The table reports elastic constant C12, minimum direct gap and elastic constant C44 for 11 crystals that contain rubidium. These values were not measured but calculated, with PBEsol in VASP.

\begin{tabular}{lrrrr}
\hline
crystal & structure & C12 (GPa) & minimum direct gap (eV) & C44 (GPa) \\
\hline
RbNbO3 & P4mm & 107.6 & 2.6 & 33.6 \\
Rb2Li2Br2O & I4/mmm & 36.9 & 2.1 & 5.8 \\
RbSnF3 & cubic perovskite & 23.3 & 1.4 & 8.4 \\
Rb2KNbO8 & I-42m & 20.1 & 3.0 & 10.8 \\
Rb2HgO2 & I4/mmm & 17.2 & 2.1 & 8.8 \\
RbClO4 & P4\_2/nmc & 9.9 & 5.6 & 1.3 \\
Rb2ZrCl6 & Fm-3m & 9.5 & 3.5 & 8.2 \\
Cs3RbI3Cl & R-3m & 8.3 & 3.7 & 9.5 \\
Cs3RbF4 & Im-3m & 7.0 & 6.1 & 4.0 \\
Cs3RbI4 & Im-3m & 6.6 & 3.5 & 6.9 \\
RbI & CsCl type & 5.6 & 3.7 & 5.8 \\
\hline
\end{tabular}

The largest minimum direct gap in the table is found for Cs3RbF4 (6.1 eV), and the smallest minimum direct gap for RbSnF3 (1.4 eV). Crystals with a larger minimum direct gap tend to have a lower elastic constant C12. The tendency does not hold for RbClO4 and Cs3RbI4. With a minimum direct gap of 5.6 eV, RbClO4 exceeds Cs3RbI4 (3.5 eV), but its elastic constant C12, 9.9 GPa, is higher than that of Cs3RbI4, 6.6 GPa. A mean minimum direct gap of 4.4 eV is obtained for the 3 crystals that contain caesium, and one of 3.0 eV for the rest.